Here we gather the calculated electron affinity, band gap and ionisation energy of 8 films that contain magnesium. Every value was obtained with HSE06@PBE using GPAW. Before these calculations, the crystal structures had been relaxed with a different method, namely PBEsol.

| crystal | crystal structure | film | electron affinity (eV) | band gap (eV) | ionisation energy (eV) |
|---|---|---|---|---|---|
| MgTa2O6(100) | P4_2/mnm | 4.7 Å | 3.979 | 5.33 | 9.31 |
| Mg2Ge3O8(100) | – | 10 Å, Mg at the surface | 1.955 | 4.95 | 6.91 |
| MgSiO3(100) | C2/m | 5.2 Å | 2.996 | 4.74 | 7.74 |
| MgZnO2(010) | Pmmn | 4.2 Å | 2.732 | 3.84 | 6.58 |
| MgZnTe2(11-20) | R3m | 4.4 Å | 2.759 | 3.39 | 6.15 |
| Mg2CdO3(010) | Immm | 8.9 Å | 2.847 | 3.31 | 6.15 |
| Mg2ZnS3(11-20) | P-3m1 | 9.1 Å | 3.650 | 2.05 | 5.70 |
| NaMgAs(101) | P4/nmm | 11.2 Å | 4.147 | 1.07 | 5.21 |

A general trend links the two properties, in that a higher ionisation energy usually comes with a larger band gap. MgSiO3(100) and Mg2Ge3O8(100) run against this tendency. MgSiO3(100) has the higher ionisation energy (7.74 eV against 6.91 eV), while its band gap of 4.74 eV is smaller than the 4.95 eV of Mg2Ge3O8(100). If we separate out the 5 crystals that contain oxygen, their mean band gap is 4.43 eV, while the others average 2.17 eV.